Results for crystals that contain selenium: elastic constant C11 and mean nearest-neighbour distance

This table collects 16 crystals that contain selenium. Their elastic constant C11 and mean nearest-neighbour distance were calculated with MACE at the MACE-MPA-0+D3(BJ) level.

| crystal | C11 (GPa) | mean nearest-neighbour distance (Å) |
|---|---|---|
| Cu2Bi2SeSO2 (P4mm) | 156.0 | 2.356 |
| GaInTeSe (P-3m1) | 52.5 | 2.631 |
| Al2SeS (P-6m2) | 100.6 | 2.381 |
| Mg2Hg4Te3Se3 (P3m1) | 59.9 | 2.692 |
| Zr2Se3S (P3m1) | 116.0 | 2.646 |
| GaSe (P6_3mc) | 91.0 | 2.449 |
| Mg5Zn3Se8 (R3m) | 131.3 | 2.674 |
| Y2GaInSe6 (P-6m2) | 74.1 | 2.651 |
| ZnSe (zinc blende) | 85.1 | 2.457 |
| MgAsSe3 (R-3) | 71.5 | 2.424 |
| Zn2Cd2Te3Se (R3m) | 68.8 | 2.660 |
| Zr2SeS3 (P-3m1) | 138.6 | 2.581 |
| Mg2Zn4Te3Se3 (P3m1) | 74.2 | 2.540 |
| ZrHf4Se10 (P-3m1) | 112.7 | 2.672 |
| NbAg3Se4 (P-43m) | 52.0 | 2.545 |
| SeCO (R3m) | 10.5 | 1.354 |

At the upper end of the mean nearest-neighbour distance range is Mg2Hg4Te3Se3, with 2.692 Å. At the lower end is SeCO, with 1.354 Å. We see no clear connection between mean nearest-neighbour distance and elastic constant C11 across these crystals. Although Mg2Hg4Te3Se3 and Mg5Zn3Se8 match closely in mean nearest-neighbour distance, at 2.692 Å and 2.674 Å, they differ clearly in elastic constant C11, at 59.9 GPa and 131.3 GPa.